Elastic constant C12, Young's modulus, elastic constant C44 and minimum optical phonon frequency of crystals of the Cu3Au type that contain nickel

In this section we look at 12 crystals of the Cu3Au type that contain nickel, whose elastic constant C12, Young's modulus, elastic constant C44 and minimum optical phonon frequency were calculated with PET-OMat-S in UPET 0.3.1 and are given in the table below.

| crystal | C12 (GPa) | Young's modulus (GPa) | C44 (GPa) | min. optical phonon at Γ (cm⁻¹) |
|---|---|---|---|---|
| AlNi3 | 155 | 218.8 | 127 | 205.3 |
| Fe3Ni | 94 | 167.5 | 147 | 204.7 |
| Ni3Si | 163 | 283.3 | 140 | 190.8 |
| Mn3Ni | 129 | 228.6 | 143 | 172.8 |
| Ni3Ge | 147 | 227.9 | 108 | 165.2 |
| Ni3Pd | 154 | 210.1 | 108 | 164.0 |
| NiW3 | 273 | 175.9 | 150 | 138.1 |
| NiPd3 | 139 | 145.8 | 82 | 137.7 |
| Ni3Au | 159 | 181.9 | 95 | 134.8 |
| Mg3Ni | 56 | 69.7 | 55 | 122.2 |
| NiPt3 | 188 | 201.5 | 93 | 110.4 |
| NiAu3 | 138 | 71.2 | 38 | 77.9 |

The minimum optical phonon frequency is highest for AlNi3, where it reaches 205.3 cm⁻¹, and lowest for NiAu3, where it comes to 77.9 cm⁻¹. We can see a general tendency here: where the elastic constant C44 is higher, the minimum optical phonon frequency is mostly higher as well. The tendency does not hold for NiW3 and AlNi3. With a higher elastic constant C44 (150 GPa against 127 GPa), NiW3 still has a lower minimum optical phonon frequency (138.1 cm⁻¹ against 205.3 cm⁻¹).